The following table summarises the outward shift of the neighbours, maximum shift of a host atom and gap between filled and empty levels obtained so far for 15 point defects in crystals that contain oxygen. Every value comes from a calculation with r2SCAN, run in VASP.

```
crystal,crystal structure,defect,mean outward shift of neighbours (Å),max. shift of a host atom (Å),gap between filled and empty levels (eV)
LaTa2AlO8,C2,"Ta vacancy (6-fold site), cell of 35 atoms",0.7,1.614,0.0
ScBiSO2,P-6m2,"Sc vacancy, cell of 29 atoms",0.4,0.500,0.0
Cd2WMoO8,P2,"O vacancy (site 4 of 4), cell of 23 atoms",0.3,0.879,1.2
Zr2HfTiO8,I-42m,"Zr vacancy, cell of 23 atoms",0.2,0.309,0.1
TiGeO4,P-42_1m,"Ge vacancy, cell of 23 atoms",0.2,0.567,0.1
Mg4SiSnO8,F-43m,"Mg vacancy, cell of 27 atoms",0.1,0.233,0.0
Al2SiO5,Pnma,"Si vacancy, cell of 31 atoms",0.1,0.333,1.1
Ba3ZrTi2O9,Amm2,"Ba vacancy (site 1 of 2), cell of 29 atoms",0.1,0.114,0.0
Li3AlGa2O6,C2/m,"Li vacancy (site 2 of 2), cell of 35 atoms",0.1,0.074,0.0
BaTiO3,Amm2,"Ba vacancy, −2.4% biaxial strain in the (001) plane, cell of 29 atoms",0.0,0.108,0.0
Li2TaNbO6,R3,"Nb-on-Li antisite (site 2 of 2), cell of 40 atoms",0.0,0.234,0.7
Al4GeO8,C2/m,"O vacancy (next to 2 Al and 1 Ge), cell of 25 atoms",0.0,0.266,3.1
MgZnO2,R3m,"O vacancy (next to 3 Mg and 1 Zn), cell of 27 atoms",-0.1,0.293,2.4
Zr3TiO8,I-42m,"Ti-on-Zr antisite (8-fold site), cell of 24 atoms",-0.1,0.094,2.8
NaMgBO3,C2/c,"O vacancy (5-fold site), cell of 35 atoms",-0.2,0.182,3.3
```

The largest maximum shift of a host atom in the table belongs to the Ta vacancy in LaTa2AlO8 (1.614 Å), and the smallest to the Li vacancy in Li3AlGa2O6 (0.074 Å). As the maximum shift of a host atom becomes larger, the outward shift of the neighbours generally becomes larger as well, though a few crystals may depart from this pattern. Against this trend, the O vacancy in MgZnO2 combines a larger maximum shift of a host atom than the Li vacancy in Li3AlGa2O6 (0.293 Å versus 0.074 Å) with an outward shift of the neighbours that is smaller (−0.1 Å versus 0.1 Å). The O vacancy in Al4GeO8 and the Ba vacancy in Ba3ZrTi2O9 form a further exception: the O vacancy in Al4GeO8 has the larger maximum shift of a host atom of the two (0.266 Å against 0.114 Å), yet its outward shift of the neighbours of 0.0 Å is smaller than the 0.1 Å of the Ba vacancy in Ba3ZrTi2O9.